# Crystals of space group P6_3/mmc that contain nitrogen, calculated density, formation energy and lattice parameter a

The density, formation energy and lattice parameter a of 10 crystals of space group P6_3/mmc that contain nitrogen in this table come from SevenNet-l3i5 calculations in SevenNet. The mean atomic mass is not a calculated result. It follows from the formula.

| crystal | density (g/cm³) | mean atomic mass (u) | formation energy (eV/atom) | a (Å) |
|---|---|---|---|---|
| MgTiN2 | 4.11 | 25 | −1.1946 | 2.9884 |
| Ti4AlN3 | 4.72 | 33 | −1.5272 | 2.9973 |
| TiMnN2 | 6.08 | 33 | −0.9022 | 2.9462 |
| Ti3InN2 | 6.19 | 48 | −1.3428 | 3.0688 |
| TiMoN2 | 7.10 | 43 | −0.9529 | 2.8904 |
| NbN | 8.00 | 53 | −0.9051 | 2.9933 |
| MoN | 8.94 | 55 | −0.4181 | 2.8705 |
| HfMo2N3 | 10.42 | 69 | −0.7266 | 2.9628 |
| GaWN2 | 10.97 | 70 | −0.1904 | 2.9267 |
| Hf4AlN3 | 11.70 | 98 | −1.4640 | 3.2164 |

Lattice parameter a ranges from 2.8705 Å for MoN to 3.2164 Å for Hf4AlN3. The lattice parameter a and the formation energy tend to move in opposite directions: a larger lattice parameter a mostly comes with a lower formation energy. Compare HfMo2N3 and TiMoN2: the lattice parameter a is larger for HfMo2N3 (2.9628 Å, against 2.8904 Å), but the formation energy is higher (−0.7266 eV/atom, against −0.9529 eV/atom). Ti4AlN3 and NbN have nearly the same lattice parameter a, 2.9973 Å and 2.9933 Å, but their formation energy differs clearly: −1.5272 eV/atom against −0.9051 eV/atom.